## Comparing sheets that contain sulfur by minimum direct gap and electron affinity

The table below lists the minimum direct gap and electron affinity of 6 sheets that contain sulfur, all calculated with optB88-vdW in Quantum ESPRESSO 7.5. The crystal structures had been relaxed with PBE+D3(BJ) before these calculations.

```
crystal                    form  minimum direct gap (eV)  electron affinity (eV)
SnS2        parallel, S over Sn                     1.48                     5.7
HfS2                   3 layers                     1.94                     5.4
Sb2S3                  2 layers                     0.53                     5.3
MoS2                   4 layers                     1.72                     4.6
WS2       turned 180°, S over S                     1.93                     4.1
WMoSe2S2           single layer                     1.72                     4.0
```

SnS2 comes out with the largest electron affinity, at 5.7 eV, while WMoSe2S2 has the smallest electron affinity, at 4.0 eV. Sorting by electron affinity does not bring the minimum direct gap into any recognisable order.